**Computed density and lattice parameter a across crystals of space group F-43m that contain sulfur**

Calculated with r2SCAN in GPAW 26.7.0, the density and lattice parameter a of 7 crystals of space group F-43m that contain sulfur are collected in the table below. Mean atomic mass in the table comes from the chemical formula, not from the calculations.

| crystal | density (g/cm³) | mean atomic mass (u) | a (Å) |
|---|---|---|---|
| Au8S | 14.743 | 178.65 | 8.98 |
| ZnIn4CdS8 | 4.748 | 63.82 | 10.77 |
| MgIn4CdS8 | 4.430 | 60.89 | 10.85 |
| Cu6BiPS8 | 4.809 | 54.86 | 10.66 |
| AlMo4S8 | 4.739 | 51.33 | 9.78 |
| V4GaS8 | 3.825 | 40.77 | 9.73 |
| V4FeS8 | 3.669 | 39.70 | 9.78 |

No clear relation between mean atomic mass and lattice parameter a shows up in this table. Of all entries, MgIn4CdS8 has the largest lattice parameter a at 10.85 Å, while Au8S has the smallest at 8.98 Å.

Whether every crystal listed here can actually be made is not something these calculations establish. Some of them exist only on paper.